**Calculated formation energy, density and mean nearest-neighbour distance of crystals of two elements**

The following table contains calculated values of the formation energy, density and mean nearest-neighbour distance for 15 crystals of two elements. The calculations were performed in SevenNet 0.13.0 with SevenNet-l3i5. The values of mean atomic mass were taken from the formulas and are not outputs of the calculations.

| crystal | formation energy (eV/atom) | density (g/cm³) | mean atomic mass (u) | mean nearest-neighbour distance (Å) |
|---|---|---|---|---|
| HfRu (CsCl type) | -0.8095 | 13.575 | 139.78 | 2.8110 |
| RuMo2 (fluorite) | 0.7357 | 8.796 | 97.66 | 2.6189 |
| ZnAg3 (P6_3/mmc) | -0.0292 | 9.415 | 97.25 | 2.8779 |
| FeSn (P6/mmm) | -0.0406 | 8.037 | 87.28 | 2.6655 |
| Cu2Te (antifluorite) | 0.0932 | 7.286 | 84.90 | 2.6614 |
| ScAg (CsCl type) | -0.2860 | 6.225 | 76.41 | 2.9806 |
| Gd2O3 (P-3m1) | -3.4386 | 8.301 | 72.50 | 2.3266 |
| Mo2C (Pbcn) | -0.1971 | 8.946 | 67.97 | 2.1082 |
| MnCo3 (P4/mmm) | 0.0495 | 9.450 | 57.93 | 2.4109 |
| Mo6C5 (C2/m) | -0.0189 | 8.506 | 57.80 | 2.1111 |
| V3Ge (Pm-3n) | -0.3420 | 6.916 | 56.36 | 2.4534 |
| MnFe3 (Cmmm) | -0.0346 | 8.186 | 55.62 | 2.4437 |
| V3Si (Fm-3m) | -0.3881 | 5.781 | 45.23 | 2.5650 |
| MnSi (CsCl type) | -0.4181 | 6.162 | 41.51 | 2.4403 |
| TiO2 (rutile) | -3.0173 | 4.131 | 26.62 | 1.9624 |

As a rule, though not without exceptions, the crystals with the higher mean atomic mass are also those with the larger mean nearest-neighbour distance. One exception is Gd2O3, compared with V3Si. Although the mean atomic mass of Gd2O3 is higher (72.50 u against 45.23 u), its mean nearest-neighbour distance (2.3266 Å) is smaller than that of V3Si (2.5650 Å). Of the crystals in the table, ScAg has the largest mean nearest-neighbour distance, at 2.9806 Å, and TiO2 has the smallest, at 1.9624 Å.